Calculated values, PBEsol in Quantum ESPRESSO: maximum atomic spin moment and gap between filled and empty levels for 7 point defects in crystals that contain silicon, one row per crystal.

```
crystal,crystal structure,defect,max. spin moment of an atom (μB),gap between filled and empty levels (eV)
Si2GeSnO8,Cmmm,"Si vacancy, cell of 23 atoms",0.49,0.0
SiBi12O20,I23,"N-doped, cell of 33 atoms",0.47,0.0
Si3Ge2SnN8,Pm,6.25% C,0.38,0.5
Si3Ge3N8,Cc,"N-on-Si antisite (site 1 of 3), cell of 28 atoms",0.21,0.2
Si2N2O,Cmc2_1,"Cu interstitial, cell of 31 atoms",0.19,0.0
SiGeN2O,P2_1,25% S,0.14,0.0
MgSiO3,C2/m,25% Sb,0.08,0.4
```

I find no clear relation between the maximum atomic spin moment and the gap between filled and empty levels in this table. Of all rows, the Si vacancy in Si2GeSnO8 shows the largest maximum atomic spin moment, at 0.49 μB. The smallest maximum atomic spin moment belongs to MgSiO3 with 25% Sb, at 0.08 μB.